## Computed electron affinity and minimum direct gap for films with (11-20) faces that contain tin

This table gives calculated values, not measured ones: the electron affinity and minimum direct gap of 18 films with (11-20) faces that contain tin, obtained with PBEsol in GPAW 26.7.0.

| crystal | crystal structure | film | electron affinity (eV) | minimum direct gap (eV) |
|---|---|---|---|---|
| SnC(11-20) | wurtzite | 3.5 Å, H-capped | 1.8 | 3.980 |
| MgSnPbSe3(11-20) | P3m1 | 4.1 Å | 3.3 | 2.055 |
| Si3Sn(11-20) | R3m | 4.0 Å, H-capped | 3.1 | 1.970 |
| Si2Sn(11-20) | P3m1 | 4.1 Å, H-capped | 3.0 | 1.964 |
| Ge3Sn(11-20) | P3m1 | 6.2 Å, H-capped | 3.2 | 1.944 |
| SiSn3(11-20) | P3m1 | 6.6 Å, H-capped | 3.4 | 1.879 |
| Si5Sn(11-20) | P3m1 | 6.0 Å, H-capped | 3.4 | 1.383 |
| SnPb2Se3(11-20) | P-3m1 | 4.3 Å | 3.4 | 1.363 |
| SiGeSn(11-20) | P3m1 | 6.2 Å, H-capped | 3.4 | 1.358 |
| Si3Ge2Sn(11-20) | P3m1 | 8.0 Å, H-capped | 3.5 | 1.052 |
| SnPbTeS(11-20) | R3m | 8.6 Å | 3.7 | 0.913 |
| GeSnTeS(11-20) | R3m | 8.2 Å | 4.1 | 0.771 |
| Sn2PbTe2Se(11-20) | P3m1 | 8.8 Å | 4.0 | 0.713 |
| GeSn3C2(11-20) | P3m1 | 3.7 Å | 4.2 | 0.691 |
| NaSnN(11-20) | P6_3mc | 8.3 Å | 2.9 | 0.611 |
| CdSnP2(11-20) | R3m | 8.3 Å | 4.6 | 0.605 |
| MgSnSb2(11-20) | R3m | 9.3 Å | 4.5 | 0.441 |
| MgSnN2(11-20) | P3m1 | 5.1 Å | 4.9 | 0.333 |

The largest minimum direct gap belongs to SnC(11-20) (3.980 eV), the smallest to MgSnN2(11-20) (0.333 eV). Where the minimum direct gap is larger, the electron affinity is mostly smaller. SiSn3(11-20) departs from this tendency: its minimum direct gap is larger than that of NaSnN(11-20) (1.879 eV against 0.611 eV), yet its electron affinity is larger (3.4 eV against 2.9 eV). NaSnN(11-20) and CdSnP2(11-20) have nearly the same minimum direct gap (0.611 eV and 0.605 eV) but clearly different values of the electron affinity (2.9 eV and 4.6 eV).